Below are 7 crystals of three elements with their mean nearest-neighbour distance and density. The values come from calculations with PET-MAD-S 1.6, run in UPET. The mean atomic mass is not a calculated result. It follows from the formula.

```
crystal    structure  mean nearest-neighbour distance (Å)  density (g/cm³)  mean atomic mass (u)
TaNbRu2         P4mm                               2.7048           12.434                   119
Li3Os4Si3       C2/m                               2.4181           11.852                    87
VMoN2          P-3m1                               2.0927            7.765                    44
Nb4P2O         P-6m2                               2.2717            6.781                    64
ZnCd3S4         Cmmm                               2.5452            5.656                    66
Ti7NbS8        P-6m2                               2.4868            4.729                    43
CsAlF4         I-4m2                               1.9114            3.404                    39
```

The mean atomic mass and the density tend to rise together. A higher mean atomic mass mostly goes with a higher density. ZnCd3S4 is an exception. Its mean atomic mass is higher than that of VMoN2 (66 u against 44 u). But its density is lower: 5.656 g/cm³ against 7.765 g/cm³.

Density is mean atomic mass divided by volume per atom. ZnCd3S4 has heavier atoms than VMoN2. But its volume per atom is 19.481 Å³, against 9.351 Å³. So ZnCd3S4 is the less dense one. The density ranges from 3.404 g/cm³ for CsAlF4 to 12.434 g/cm³ for TaNbRu2.